### Crystals of space group R3m: calculated volume per atom, formation energy and density

Below are the calculated volume per atom, formation energy and density of 11 crystals of space group R3m. All values come from PBEsol calculations in VASP 6.6.1.

```
crystal      volume per atom (Å³)  formation energy (eV/atom)  density (g/cm³)
NiPO3                        11.4                       -1.07              4.0
Sc2GaIn2N5                   11.4                       -0.79              6.7
Al2Cu2Ag                     14.1                       -0.06              6.8
Si6SnC                       18.6                        0.27              3.3
In7P3N4                      19.3                        0.06              5.8
TaRe3Te4S4                   21.6                       -0.50              8.8
Al3B2Sb3As2                  22.4                        0.19              4.6
Si8Sn5C                      23.3                        0.39              4.2
Mg2Cd2TeS3                   25.8                       -0.91              4.0
AlIn4Sb3As2                  30.9                       -0.10              5.4
NaBiSe2                      33.4                       -0.51              4.8
```

No clear link between the volume per atom and the formation energy is apparent in these data. Among these crystals, the formation energy is highest for Si8Sn5C, at 0.39 eV/atom, and lowest for NiPO3, at -1.07 eV/atom.